**Values of work function and density of states near the Fermi level for films with (10-10) faces**

In the following table, 9 films with (10-10) faces are compared by their work function and density of states near the Fermi level, as calculated with AM05 in SIESTA. The geometries come from an earlier relaxation with PBE.

```
crystal	crystal structure	film	work function (eV)	DOS within 0.2 eV of the Fermi level (states/eV per atom)
Ti2CN(10-10)	P-3m1	5.2 Å	2.35	0.7
YRe2(10-10)	P6_3/mmc	14.1 Å	2.51	0.8
HfN(10-10)	NiAs type	13.6 Å	3.06	0.3
TaN(10-10)	P-62m	15.1 Å	3.38	0.4
TiTaB2(10-10)	R-3m	4.7 Å	3.43	0.6
Li2Ga4PtRh(10-10)	R-3m	5.0 Å	3.67	0.4
MgIn5(10-10)	P-62m	10.1 Å	3.76	0.5
NbReSi(10-10)	P-62m	17.9 Å	4.19	0.6
FePd(10-10)	R-3m	6.3 Å	4.57	0.9
```

The highest density of states near the Fermi level belongs to FePd(10-10) (0.9 states/eV per atom), the lowest to HfN(10-10) (0.3 states/eV per atom). No clear relation between the work function and the density of states near the Fermi level is apparent in this table.